Point defects in crystals that contain carbon: distance to the site's neighbours and substitution energy

The data set covers 18 point defects in crystals that contain carbon. For each of them it gives the distance to the site's neighbours and substitution energy, calculated with r2SCAN using VASP.

```
crystal	crystal structure	defect	mean distance to neighbours (Å)	substitution energy (eV)
Zr3NbC4	R-3m	B-doped, cell of 32 atoms	2.37	1.260
C	diamond	Be-doped, cell of 54 atoms	1.67	5.009
HfTa3C4	Pm-3m	B-doped, cell of 32 atoms	2.26	0.339
TiSi4C5	Cm	B-doped, cell of 30 atoms	1.75	2.936
Si5C	I-4m2	B-doped, cell of 30 atoms	2.12	-0.578
Si7C	R3	Al-doped, cell of 32 atoms	2.45	-0.219
Si3GeC2	I-4m2	P-doped, cell of 30 atoms	2.23	-1.044
Si4GeC	P3m1	Sb-doped, cell of 24 atoms	2.43	0.690
MoSiC2	P3m1	Al-doped, cell of 32 atoms	2.00	0.466
NbAlWC	P6_3mc	Cd-doped, cell of 32 atoms	2.98	1.095
Hf2TiCN2	P3m1	P-doped, cell of 24 atoms	2.40	1.496
LiC	Immm	N-doped, cell of 32 atoms	1.22	-0.370
Nb2PC	P6_3/mmc	Mo-doped, cell of 32 atoms	2.19	1.410
GeC	P3m1	Al-doped, cell of 30 atoms	2.00	-0.007
ZrSiC2	P3m1	Sc-doped, cell of 32 atoms	2.17	0.946
Nb2CN	P-6m2	Cl-doped, cell of 48 atoms	2.38	0.418
HfTi2CN2	I4/mmm	B-doped, cell of 30 atoms	2.22	1.305
LiBC	P6_3/mmc	Zn-doped, cell of 54 atoms	1.84	5.272
```

Sorting the entries by distance to the site's neighbours does not put them in any recognisable order of substitution energy. Neutral defects only are considered here. Their energies count atoms as exchanged with the pure elements.